### Results for crystals of three elements: volume per atom, density and formation energy

For 14 crystals of three elements I calculated the volume per atom, density and formation energy with PBEsol, using VASP 6.6.1, and the following table sets out the results. The mean atomic mass is taken from the formula, so it is not a calculated result like the rest of the table.

```
crystal,volume per atom (Å³),density (g/cm³),formation energy (eV/atom),mean atomic mass (u)
Mo2Si5C7 (R3m),11.0,4.50,0.01,30
CoPO3 (P4mm),9.9,4.61,-0.66,28
Rb2TeSe4 (C2/m),31.3,4.66,-0.62,88
Y2Mg3Zn5 (Amm2),20.0,4.80,-0.13,58
LiAl4Au (Cccm),16.1,5.37,-0.19,52
ZrMnO3 (R-3),12.0,5.39,-2.59,39
GaAgO2 (I-42d),13.4,6.50,-1.20,52
AlIn3O6 (R-3),11.7,6.63,-1.97,47
TiTaSi4 (F222),14.1,6.71,-0.63,57
Y2In3Cd3 (P-6m2),25.9,6.89,-0.11,107
ReW2O9 (P4/mmm),13.7,7.07,-2.01,58
Al2CoCu7 (Pm),11.9,7.77,0.00,56
ZrMo3N4 (P-3m1),10.3,8.77,-0.83,54
ZnPdPb8 (P2/c),27.4,11.10,-0.03,183
```

If I compare two crystals from the table, the one with the higher mean atomic mass more often than not has the larger volume per atom. Not every pair fits. For ZrMo3N4 and ZrMnO3 the mean atomic mass is 54 u and 39 u, the volume per atom 10.3 Å³ and 12.0 Å³, so ZrMo3N4 has the smaller volume per atom in spite of its higher mean atomic mass. I find the largest volume per atom for Rb2TeSe4, at 31.3 Å³, and the smallest for CoPO3, at 9.9 Å³.